# Crystals that contain magnesium: band gap and formation energy

The table below lists the band gap and formation energy of 7 crystals that contain magnesium. All values were calculated with PBEsol in the unnamed code.

| crystal | structure | band gap (eV) | formation energy (eV/atom) |
|---|---|---|---|
| MgSnO3 | Cmcm | 2.0 | -2.0279 |
| MgHfIn2O6 | P-3m1 | 1.5 | -2.2412 |
| MgCdTe2 | P-4m2 | 1.4 | -0.6008 |
| MgZnSnO3 | P3m1 | 0.8 | -1.6670 |
| MgBiSbO6 | P4_2nm | 0.2 | -1.5572 |
| NaMgPO3 | Cmcm | 0.0 | -1.6585 |
| BaMgAl3 | I-4m2 | 0.0 | -0.2010 |

In general, the band gap falls as the formation energy rises, though not in every case. The tendency does not hold for MgCdTe2 and NaMgPO3: MgCdTe2 has the higher formation energy, -0.6008 eV/atom against -1.6585 eV/atom, but a larger band gap, 1.4 eV against 0.0 eV.